Calculations with rSCAN in VASP supply the electron affinity, ionisation energy and band gap of 8 films with (110) faces, and these values make up the table below. It should be mentioned that the crystal structures had been relaxed with PBEsol before these values were calculated.

```
crystal      crystal structure              film  electron affinity (eV)  ionisation energy (eV)  band gap (eV)
ZrO2(110)             I4_1/amd             7.1 Å                   2.413                    6.20          3.788
KHS(110)                Pmc2_1             4.1 Å                   1.007                    4.52          3.513
BN(110)            zinc blende            12.7 Å                   3.883                    6.98          3.095
SiC(110)           zinc blende  12.3 Å, H-capped                   3.127                    5.33          2.207
AgCl(110)            rock salt             9.6 Å                   4.334                    5.69          1.357
GaAlN2(110)             P4/mmm             6.2 Å                   3.540                    4.47          0.928
ScInN2(110)             P4/mmm             9.1 Å                   3.527                    3.96          0.435
TiPtGe(110)       half-Heusler            12.5 Å                   4.262                    4.47          0.204
```

On the whole, crystals with a larger band gap also have a higher ionisation energy. Consider, as a counterexample, KHS(110) and AgCl(110). The band gap is 3.513 eV for KHS(110) and 1.357 eV for AgCl(110), whereas the ionisation energy is 4.52 eV and 5.69 eV, so the ionisation energy of KHS(110) is lower despite its larger band gap. Among these crystals, BN(110) has the highest ionisation energy and ScInN2(110) the lowest.